Calculations with LDA in CP2K 2026.2 gave the maximum atomic spin moments for 12 crystals of space group Pnma, which are tabulated below. All calculations used structures previously relaxed with PBEsol. Values of the mean atomic mass were taken from the formula of each crystal rather than from the calculations.

```
crystal,max. spin moment of an atom (μB),mean atomic mass (u)
MnP,1.5,43
Fe2NiB,2.1,45
MnAs,1.9,65
MnCoN,2.5,43
Co3C,1.1,47
YCrO3,2.9,38
FeAs,1.1,65
FeP,0.4,43
Fe3C,2.0,45
MnB,2.0,33
CrAs,2.5,63
MnCoP,2.8,48
```

Among these crystals, the maximum atomic spin moment was largest for YCrO3, with 2.9 μB, and smallest for FeP, with 0.4 μB. The values gave no indication of a clear link between the maximum atomic spin moment and the mean atomic mass. The 4 crystals that contain iron had a mean maximum atomic spin moment of 1.4 μB, compared with 2.1 μB for the others.